**Computed density of states near the Fermi level and density for crystals that contain lead**

Below are 18 crystals that contain lead. Their density of states near the Fermi level and density were calculated with r2SCAN+rVV10. The program was VASP.

```
crystal	structure	DOS within 0.2 eV of the Fermi level (states/eV per atom)	density (g/cm³)
Si4Ge2PbC3	Imm2	0.13	5.16
Si3Ge2PbC2	P3m1	0.15	5.82
Ge2SnPbTe5	P3m1	0.39	6.76
SiPbC2	Pmm2	0.30	6.87
GeSn2Pb2	Imm2	0.17	6.90
GeSn3Pb4	Cm	0.16	7.18
GePb	zinc blende	0.14	7.39
Ge2Pb3C	I-4m2	0.26	7.95
BaPbO3	cubic perovskite	0.37	8.22
SnPb	rock salt	0.56	8.89
PbTe	CsCl type	0.54	9.00
SnPb	CsCl type	0.58	9.48
VPb3	Pm-3n	0.66	10.55
PdPb	NiAs type	0.50	11.95
RhPb	NiAs type	0.37	12.58
PtPb2	P-3m1	0.45	12.94
PtPb	NiAs type	0.46	15.11
IrPb	NiAs type	0.43	15.87
```

- As a rule, a higher density of states near the Fermi level goes with a higher density in this table.
- Not every pair follows the trend. For SnPb (CsCl type), the density of states near the Fermi level is 0.58 states/eV per atom and the density is 9.48 g/cm³. For IrPb, they are 0.43 states/eV per atom and 15.87 g/cm³. So SnPb (CsCl type) has the higher density of states near the Fermi level but the lower density.
- Group the crystals by whether they contain germanium. There are 7 that do, with a mean density of states near the Fermi level of 0.20 states/eV per atom. The others have a mean density of states near the Fermi level of 0.47 states/eV per atom.